### Crystals of space group Imm2 that contain nitrogen: density, mean nearest-neighbour distance and density of states near the Fermi level

Calculations with PBE in CP2K 2026.2 gave the density, mean nearest-neighbour distance and density of states near the Fermi level of 7 crystals of space group Imm2 that contain nitrogen. The table below shows the results. The column for mean atomic mass is taken from the formula of each crystal. It is not a calculated result.

```
crystal   density (g/cm³)  mean nearest-neighbour distance (Å)  mean atomic mass (u)  DOS within 0.2 eV of the Fermi level (states/eV per atom)
Hf3MoN2             12.34                               2.1412                   110                                                      0.508
ZrHfMoN3             9.44                               2.0492                    68                                                      0.403
TaVN2               10.98                               2.1259                    65                                                      0.091
HfNb3N4              9.75                               2.2132                    64                                                      0.346
HfTi2CN2             8.26                               2.1528                    52                                                      0.373
Cr3MoN2              7.45                               1.9673                    47                                                      0.771
Ti3MoN2              5.88                               2.0282                    45                                                      0.698
```

The mean nearest-neighbour distance ranges from 1.9673 Å for Cr3MoN2 to 2.2132 Å for HfNb3N4. Most crystals with a larger mean nearest-neighbour distance show a lower density of states near the Fermi level. The tendency does not hold for HfTi2CN2 and TaVN2. The mean nearest-neighbour distance of HfTi2CN2 is larger: 2.1528 Å against 2.1259 Å. But its density of states near the Fermi level is higher: 0.373 states/eV per atom against 0.091 states/eV per atom.